### Density and mean nearest-neighbour distance of crystals of space group P-4m2

Computed with PET-OMat-S (UPET 0.3.1): density and mean nearest-neighbour distance for 18 crystals of space group P-4m2. Mean atomic masses are from the formulas, not from the runs.

| crystal | density (g/cm³) | mean nearest-neighbour distance (Å) | mean atomic mass (u) |
|---|---|---|---|
| TiSi3O8 | 1.89 | 1.638 | 22 |
| W2SiGeO8 | 3.11 | 1.773 | 50 |
| ZrHf3O8 | 9.22 | 2.065 | 63 |
| Zn6SeS5 | 4.21 | 2.373 | 53 |
| Zn2SeS | 4.59 | 2.402 | 60 |
| Cu2ICl | 5.07 | 2.447 | 72 |
| NbFeCo3Cu3 | 8.86 | 2.538 | 65 |
| Ca3LaSi8 | 3.16 | 2.565 | 40 |
| Ge3Sn | 5.17 | 2.569 | 84 |
| Ti2PdPtGe2 | 8.45 | 2.582 | 90 |
| TaPt2Mo5 | 13.65 | 2.583 | 131 |
| Zr2NiPtGe2 | 8.71 | 2.589 | 97 |
| Na2MnCoAs2 | 4.68 | 2.603 | 52 |
| ZrTiSe4 | 5.43 | 2.612 | 76 |
| CuAsTe2 | 5.66 | 2.670 | 98 |
| SrPdPt | 10.47 | 2.938 | 130 |
| La2GaNiSb4 | 7.28 | 2.991 | 112 |
| Ca2ScMnBi4 | 7.24 | 3.128 | 127 |

At 3.128 Å, the mean nearest-neighbour distance of Ca2ScMnBi4 is the largest here. The mean nearest-neighbour distance of TiSi3O8, 1.638 Å, is the smallest. A larger mean nearest-neighbour distance usually goes with a higher mean atomic mass. Ca3LaSi8 breaks the pattern relative to ZrHf3O8, with a larger mean nearest-neighbour distance (2.565 Å vs 2.065 Å) but a lower mean atomic mass (40 u vs 63 u). With almost equal mean nearest-neighbour distance (2.583 Å and 2.612 Å), TaPt2Mo5 and ZrTiSe4 still differ clearly in mean atomic mass (131 u and 76 u).

These results say nothing about whether each crystal can be synthesised, and a few of them exist only on paper.